# The change in volume per atom and distance to the site's neighbours of point defects in crystals that contain tungsten

The table lists the change in volume per atom and distance to the site's neighbours of 18 point defects in crystals that contain tungsten. The values were calculated with PET-OMat-S in UPET.

```
crystal    crystal structure                      defect  change in volume (%)  mean distance to neighbours (Å)
TaCo4W                 P-6m2                    4.17% Fe                  0.10                            2.363
WMo7N8                 P-6m2                     3.12% B                  0.32                            2.199
HfWN2                  P-6m2  Cr-doped, cell of 36 atoms                 -1.17                            2.161
WO3                   P6/mmm                    11.1% Ag                  0.05                            2.006
Hf2TaWC3                 R3m  Zr-doped, cell of 28 atoms                  1.11                            2.295
TiTaW2Mo4               R-3m  Fe-doped, cell of 32 atoms                 -0.68                            2.709
Li2HfWO6                  R3  Ni-doped, cell of 40 atoms                 -0.11                            2.047
Co3W                P6_3/mmc  Ni-doped, cell of 24 atoms                  0.19                            2.540
ZrWS4                     Pc                    12.5% Sb                  6.44                            3.066
WMoSi2Ge2               P4mm                      25% Ga                  0.00                            2.692
WB2                 P6_3/mmc   V-doped, cell of 48 atoms                 -0.58                            2.312
HfW2             cubic Laves  Sc-doped, cell of 24 atoms                  0.12                            3.193
Zr2Hf2WC5               R-3m                       20% N                 -1.30                            2.325
WMoN2                  P-3m1   V-doped, cell of 36 atoms                 -0.74                            2.150
WMoO6                 P4/mmm  Nb-doped, cell of 32 atoms                  0.99                            1.981
SrWO4                 I4_1/a   K-doped, cell of 24 atoms                  2.15                            2.743
AlWN2                   P3m1                    11.1% Co                  0.41                            1.972
ZnWO4                   P2/c  In-doped, cell of 24 atoms                  2.20                            2.171
```

The change in volume per atom does not follow the distance to the site's neighbours in any clear way here. Averaged over the 4 crystals that contain nitrogen, the distance to the site's neighbours is 2.120 Å. Averaged over the others, it is 2.460 Å. Cr-doped HfWN2 and In-doped ZnWO4 show how the change in volume per atom can differ at a similar distance to the site's neighbours. The distance to the site's neighbours is 2.161 Å and 2.171 Å. The change in volume per atom is -1.17 % and 2.20 %.